### Crystals of three elements and their electronic permittivity and birefringence

The table holds 9 crystals of three elements. It lists their electronic permittivity and birefringence. Quantum ESPRESSO was used to compute these with PBEsol. The structures used here come from a relaxation with PBE.

| crystal | structure | electronic relative permittivity | birefringence, extraordinary less ordinary index |
|---|---|---|---|
| BaBrCl | P4/nmm | 3.450 | 0.0215 |
| Li4SeS | P4/mmm | 4.182 | 0.0000 |
| GaAlN2 | P3m1 | 5.234 | 0.0392 |
| Al3AsP2 | P3m1 | 8.798 | -0.0017 |
| CaCN2 | R-3m | 3.387 | 0.5027 |
| TiSiO4 | F-43m | 2.611 | 0.0000 |
| HfSnO4 | F-43m | 2.293 | 0.0000 |
| AlBN2 | R3m | 4.904 | -0.0204 |
| Li2ZrF6 | P-31m | 2.344 | 0.0117 |

The highest electronic permittivity belongs to Al3AsP2, with 8.798. The lowest belongs to HfSnO4, with 2.293. Knowing the birefringence does not help to predict the electronic permittivity for these crystals. Among the crystals here, 3 contain aluminium. For these, the electronic permittivity averages 6.312. For all others it averages 3.045.